Distance to the site's neighbours and change in volume per atom for a set of point defects in crystals that contain tellurium

This table holds calculated values of the distance to the site's neighbours and change in volume per atom for 11 point defects in crystals that contain tellurium, obtained with SevenNet-0 in SevenNet 0.13.0.

| crystal | crystal structure | defect | mean distance to neighbours (Å) | change in volume (%) |
|---|---|---|---|---|
| SnPb4Te2Se3 | Cm | I-doped, cell of 30 atoms | 3.407 | 0.931 |
| HgZnTe2 | P3m1 | Cl-doped, cell of 36 atoms | 3.113 | 1.181 |
| AlAgSnTe4 | I-4 | Hg-doped, cell of 35 atoms | 2.872 | -0.247 |
| Cd3TeSeS | P3m1 | Bi-doped, −1.5% biaxial strain in the (0001) plane, cell of 24 atoms | 2.805 | 0.515 |
| Zn6Te5Se | P31m | 5.56% In | 2.796 | 1.422 |
| Mg2TeSe | Pmn2_1 | Sb-doped, cell of 32 atoms | 2.766 | 0.360 |
| In4CuAg3Te8 | P-4 | Zn-doped, cell of 32 atoms | 2.699 | -1.626 |
| CoNiTe2 | P-3m1 | 8.33% Sb | 2.639 | -0.375 |
| Li2Te | antifluorite | 6.25% As | 2.571 | -2.090 |
| Cd2TeSe | R3m | 14.3% P | 2.510 | -1.901 |
| InCuTeS | R3m | Ni-doped, cell of 28 atoms | 2.411 | -0.764 |

The change in volume per atom and the distance to the site's neighbours largely go together: a larger change in volume per atom usually comes with a larger distance to the site's neighbours. Compared with I-doped SnPb4Te2Se3, Zn6Te5Se with 5.56% In has a larger change in volume per atom, 1.422 % against 0.931 %, but a distance to the site's neighbours that is smaller, 2.796 Å against 3.407 Å.